Calculated values (PET-MAD-S 1.6, UPET) of the mean nearest-neighbour distance, transverse speed of sound and longitudinal speed of sound are listed for 6 crystals that contain tantalum.

| crystal | mean nearest-neighbour distance (Å) | transverse speed of sound (km/s) | longitudinal speed of sound (km/s) |
|---|---|---|---|
| Ta3Nb2 (I4/mmm) | 2.868 | 1.4 | 3.4 |
| Ta2SiGe (Pmmm) | 2.592 | 2.5 | 4.8 |
| TiTaSi2 (Pmmm) | 2.580 | 3.0 | 5.6 |
| TaSbO5 (Pm) | 1.920 | 3.2 | 6.5 |
| HfTa2MoC4 (R3m) | 2.224 | 3.4 | 6.0 |
| TaV3B4 (Cm) | 2.036 | 5.1 | 8.1 |

In most cases, the crystal with the higher longitudinal speed of sound also has the higher transverse speed of sound. Counterexample: TaSbO5 and HfTa2MoC4. Longitudinal speed of sound: 6.5 km/s and 6.0 km/s. Transverse speed of sound: 3.2 km/s and 3.4 km/s. So TaSbO5 has the higher longitudinal speed of sound and yet the lower transverse speed of sound. TaV3B4 has the highest transverse speed of sound in the table, 5.1 km/s, and Ta3Nb2 the lowest, 1.4 km/s.